## Crystals of space group Imm2 that contain tellurium compared by band gaps

This table gives calculated values of the band gaps for 7 crystals of space group Imm2 that contain tellurium, obtained with HSE06 in the unnamed code. The structures used here come from an earlier relaxation with r2SCAN. The mean atomic mass is obtained from the formula alone and is not an outcome of the calculations.

```
crystal      band gap (eV)  mean atomic mass (u)
Cd5TeSe3S              1.3                  95.9
Hg5TeSe3S              0.0                 140.0
Cu2GeTe3               0.0                  97.1
Zn5TeSe3S              2.1                  72.3
Cd5Hg2Te6Se            0.9                 129.1
GeBi2Te2Se2            0.3                 129.1
Zn5Hg2Te6Se            1.3                 112.3
```

Crystals with a higher mean atomic mass tend to have a smaller band gap. Compare Cd5Hg2Te6Se (mean atomic mass 129.1 u, band gap 0.9 eV) with Cu2GeTe3 (mean atomic mass 97.1 u, band gap 0.0 eV). The mean atomic mass is higher for Cd5Hg2Te6Se, but the band gap is larger, contrary to the tendency.